Using HSE06@PBE in GPAW 26.7.0, I worked out the ionisation energy, minimum direct gap and electron affinity for 12 films with (11-20) faces that contain nitrogen, and these calculated values make up the table below. The geometries come from an earlier relaxation with PBEsol.

```
crystal,crystal structure,film,ionisation energy (eV),minimum direct gap (eV),electron affinity (eV)
GaAl3N4(11-20),P3m1,6.3 Å,6.729,3.8,2.95
Ga3AlN4(11-20),P3m1,7.9 Å,6.626,3.2,3.43
Al3Ga5In2N10(11-20),–,"8 Å, In at the surface",6.287,2.5,3.77
AlB3N4(11-20),P3m1,6.7 Å,6.225,3.5,2.72
Al2GaInN4(11-20),P3m1,8.1 Å,6.204,2.4,3.79
ZnSiN2(11-20),P3m1,7.6 Å,6.201,2.5,3.67
AlGaInN3(11-20),P3m1,9.8 Å,6.128,2.1,4.06
Ga2In2AsP2N(11-20),–,"8 Å, N at the surface",5.657,1.7,3.97
B2PN(11-20),R3m,7.2 Å,5.416,1.8,4.37
GaN(11-20),R-3m,9.4 Å,4.862,1.4,3.50
Ca2IN(11-20),R-3m,7.5 Å,4.112,2.3,1.85
Ca2HN(11-20),P-3m1,10.4 Å,3.229,1.9,1.50
```

GaAl3N4(11-20) comes out with the largest minimum direct gap in the table, 3.8 eV, whilst GaN(11-20) has the smallest minimum direct gap, 1.4 eV. Crystals whose ionisation energy is higher mostly turn out to have a larger minimum direct gap as well. Ga2In2AsP2N(11-20) goes against this. Its ionisation energy is higher than that of Ca2IN(11-20) (5.657 eV against 4.112 eV), yet its minimum direct gap is smaller (1.7 eV against 2.3 eV). Taking the 6 crystals that contain aluminium on their own gives a mean minimum direct gap of 2.9 eV, while the rest of the table averages 1.9 eV. AlB3N4(11-20) and Al2GaInN4(11-20) have almost the same ionisation energy (6.225 eV and 6.204 eV), but their minimum direct gap differs clearly, at 3.5 eV and 2.4 eV.